### Crystals that contain indium compared by mean nearest-neighbour distance and density

The mean nearest-neighbour distance and density of 9 crystals that contain indium were calculated with SevenNet-l3i5, using SevenNet 0.13.0, and are collected in the table. The mean atomic mass column is obtained from the formula, not from the calculations.

| crystal | mean nearest-neighbour distance (Å) | density (g/cm³) | mean atomic mass (u) |
|---|---|---|---|
| Sc3In5N8 (Cmm2) | 2.1440 | 5.5 | 51.31 |
| ScInN2 (P-6m2) | 2.1678 | 5.4 | 46.95 |
| Ga3InN4 (P-43m) | 2.0086 | 6.2 | 47.50 |
| LiIn3P2Te2 (P-4m2) | 2.6625 | 4.6 | 83.57 |
| LuInO3 (R-3c) | 2.0858 | 8.0 | 67.56 |
| In3Sb2As (C222) | 2.7694 | 5.4 | 110.48 |
| InAgAu2 (P-6m2) | 2.8838 | 13.1 | 154.16 |
| Ti6InSn (Pm-3) | 2.6623 | 6.0 | 65.09 |
| ScInBi2O6 (R3) | 2.1583 | 7.7 | 67.37 |

Where the mean nearest-neighbour distance is larger, the mean atomic mass is mostly higher too. ScInN2 and LuInO3 go against this: ScInN2 has the larger mean nearest-neighbour distance (2.1678 Å against 2.0858 Å), yet its mean atomic mass is lower (46.95 u against 67.56 u). Of all the entries, InAgAu2 has the largest mean nearest-neighbour distance, at 2.8838 Å. The smallest is that of Ga3InN4, at 2.0086 Å.